All values in the table come from PET-OMAD-S calculations in UPET 0.3.1, and they cover the elastic constant C44 and transverse speed of sound of 15 crystals of the Cu3Au type.

\begin{tabular}{lrr}
\hline
crystal & C44 (GPa) & transverse speed of sound (km/s) \\
\hline
LaHg3 & 23.1 & 1.09 \\
CaPb3 & 21.5 & 1.26 \\
LaTl3 & 22.8 & 1.30 \\
LiAu3 & 50.1 & 1.63 \\
LiGa3 & 14.0 & 1.71 \\
CdPt3 & 80.6 & 1.76 \\
AgPt3 & 88.9 & 1.85 \\
InCu3 & 64.0 & 2.05 \\
Li3As & 15.7 & 2.12 \\
LiPd3 & 84.6 & 2.34 \\
Al3Cu & 30.0 & 2.88 \\
TaRh3 & 185.8 & 3.25 \\
VIr3 & 264.9 & 3.34 \\
NbRh3 & 179.9 & 3.52 \\
VRh3 & 201.3 & 3.78 \\
\hline
\end{tabular}

In terms of transverse speed of sound, the range runs from 1.09 km/s for LaHg3 up to 3.78 km/s for VRh3. On the whole, the transverse speed of sound rises with the elastic constant C44 in this table. LiAu3 and Li3As go the other way. The elastic constant C44 is 50.1 GPa for LiAu3 and 15.7 GPa for Li3As, so higher for LiAu3, but the transverse speed of sound of LiAu3 is lower, 1.63 km/s against 2.12 km/s. A mean transverse speed of sound of 3.52 km/s holds for the 3 crystals that contain rhodium, compared with 1.94 km/s for the others.